Here are Drude plasma energy, product of resistivity and mean free path and volume per atom for 8 crystals of space group Fm-3m. None of these are measured. They were calculated with PBE in VASP.

| crystal | Drude plasma energy (eV) | resistivity × mean free path (×10⁻¹⁶ Ω m²) | volume per atom (Å³) |
|---|---|---|---|
| K3W | 1.66 | 19.4 | 40.16 |
| InMo3 | 4.56 | 10.6 | 16.95 |
| Nb3Fe | 4.89 | 10.2 | 15.97 |
| YAg3 | 5.60 | 11.0 | 20.79 |
| CoCu3 | 5.90 | 7.0 | 11.80 |
| YAl3 | 7.07 | 7.9 | 20.06 |
| NbW3 | 7.17 | 8.6 | 16.53 |
| W3Mo | 7.22 | 8.4 | 16.06 |

Sort the crystals by product of resistivity and mean free path. The volume per atom then mostly rises along the list. So a larger product of resistivity and mean free path tends to go with a larger volume per atom. The tendency does not hold for Nb3Fe and YAl3. The product of resistivity and mean free path is 10.2 ×10⁻¹⁶ Ω m² for Nb3Fe and 7.9 ×10⁻¹⁶ Ω m² for YAl3. The volume per atom is 15.97 Å³ for Nb3Fe and 20.06 Å³ for YAl3, so smaller for Nb3Fe. K3W has the largest volume per atom, at 40.16 Å³. CoCu3 has the smallest, at 11.80 Å³. Volumes from PBE are usually slightly larger than measured ones, and densities slightly lower.